Maximum gap near the Fermi level and substitution energy of aluminium-doped crystals

Below are 10 aluminium-doped crystals. For each, the table gives maximum gap near the Fermi level and substitution energy as calculated with rVV10 in the unnamed code.

| crystal | crystal structure | defect | max. gap near the Fermi level (eV) | substitution energy (eV) |
|---|---|---|---|---|
| ZrSeS | Cm | Al-doped, cell of 36 atoms | 0.5 | 2.86 |
| WMoTe2S2 | Cm | Al-doped, cell of 36 atoms | 0.3 | 2.36 |
| WSe2 | P6_3/mmc | Al-doped, cell of 24 atoms | 0.6 | 2.24 |
| SnSb2Te2Se2 | R3m | Al-doped, cell of 28 atoms | 0.3 | 0.07 |
| As2Te3 | C2/m | Al-doped, cell of 30 atoms | 0.4 | -0.61 |
| GaS | P6_3/mmc | Al-doped, cell of 32 atoms | 1.1 | -0.63 |
| Ga3InSe4 | P3m1 | Al-doped, cell of 32 atoms | 0.2 | -0.75 |
| Hf2SnSe3S3 | P3m1 | Al-doped, cell of 36 atoms | 0.2 | -0.83 |
| PbO | Pbcm | Al-doped, cell of 32 atoms | 1.7 | -2.09 |
| MnFeH4O4 | P2/m | Al-doped, cell of 40 atoms | 0.4 | -2.79 |

Al-doped ZrSeS has the highest substitution energy in the table, 2.86 eV. Al-doped MnFeH4O4 has the lowest substitution energy, -2.79 eV. Sorting by substitution energy does not put the maximum gap near the Fermi level in any clear order.

Defects: neutral. Reference for exchanged atoms: the pure elements.